## Computed longitudinal speed of sound, transverse speed of sound and elastic constant C33 of crystals of space group I-4m2

Calculations with PBEsol in VASP gave longitudinal speed of sound, transverse speed of sound and elastic constant C33 for 15 crystals of space group I-4m2. The table collects the results.

```json
[
  {"crystal": "AlB2P3", "longitudinal speed of sound (km/s)": 9.6, "transverse speed of sound (km/s)": 5.77, "C33 (GPa)": 268.02},
  {"crystal": "YFeNiSi2", "longitudinal speed of sound (km/s)": 6.9, "transverse speed of sound (km/s)": 4.02, "C33 (GPa)": 250.94},
  {"crystal": "AlIn4P5", "longitudinal speed of sound (km/s)": 5.2, "transverse speed of sound (km/s)": 2.81, "C33 (GPa)": 99.00},
  {"crystal": "Al2In3P5", "longitudinal speed of sound (km/s)": 5.6, "transverse speed of sound (km/s)": 3.05, "C33 (GPa)": 105.19},
  {"crystal": "In2BSb2P", "longitudinal speed of sound (km/s)": 4.3, "transverse speed of sound (km/s)": 2.28, "C33 (GPa)": 105.91},
  {"crystal": "Al2GaSbP2", "longitudinal speed of sound (km/s)": 5.8, "transverse speed of sound (km/s)": 3.26, "C33 (GPa)": 110.08},
  {"crystal": "KMnCuS2", "longitudinal speed of sound (km/s)": 4.2, "transverse speed of sound (km/s)": 2.30, "C33 (GPa)": 56.71},
  {"crystal": "Cd2HgSe2S", "longitudinal speed of sound (km/s)": 3.5, "transverse speed of sound (km/s)": 1.57, "C33 (GPa)": 65.51},
  {"crystal": "Al4GaSb2As3", "longitudinal speed of sound (km/s)": 5.1, "transverse speed of sound (km/s)": 2.86, "C33 (GPa)": 91.89},
  {"crystal": "AlGa2In2Sb5", "longitudinal speed of sound (km/s)": 3.9, "transverse speed of sound (km/s)": 2.17, "C33 (GPa)": 71.08},
  {"crystal": "Mg3Hg2Se5", "longitudinal speed of sound (km/s)": 3.6, "transverse speed of sound (km/s)": 1.66, "C33 (GPa)": 56.20},
  {"crystal": "Ga2InB2As5", "longitudinal speed of sound (km/s)": 5.3, "transverse speed of sound (km/s)": 3.04, "C33 (GPa)": 154.70},
  {"crystal": "Hg3Te2Se", "longitudinal speed of sound (km/s)": 2.8, "transverse speed of sound (km/s)": 1.32, "C33 (GPa)": 53.13},
  {"crystal": "Zn3Te2Se", "longitudinal speed of sound (km/s)": 4.0, "transverse speed of sound (km/s)": 2.11, "C33 (GPa)": 74.29},
  {"crystal": "TiSiO4", "longitudinal speed of sound (km/s)": 9.4, "transverse speed of sound (km/s)": 4.94, "C33 (GPa)": 310.11}
]
```

In most pairs of crystals, the one with the higher longitudinal speed of sound also has the higher transverse speed of sound. One exception is AlIn4P5. Its longitudinal speed of sound of 5.2 km/s exceeds the 5.1 km/s of Al4GaSb2As3. Its transverse speed of sound, 2.81 km/s, is nevertheless lower than the 2.86 km/s of Al4GaSb2As3. At 5.77 km/s, AlB2P3 has the highest transverse speed of sound in the table. At the other end stands Hg3Te2Se, with 1.32 km/s. In the table, 3 crystals contain mercury. Their mean transverse speed of sound is 1.52 km/s, against 3.22 km/s for the rest.

A calculated crystal need not be one that can be made. Several of these exist only on paper.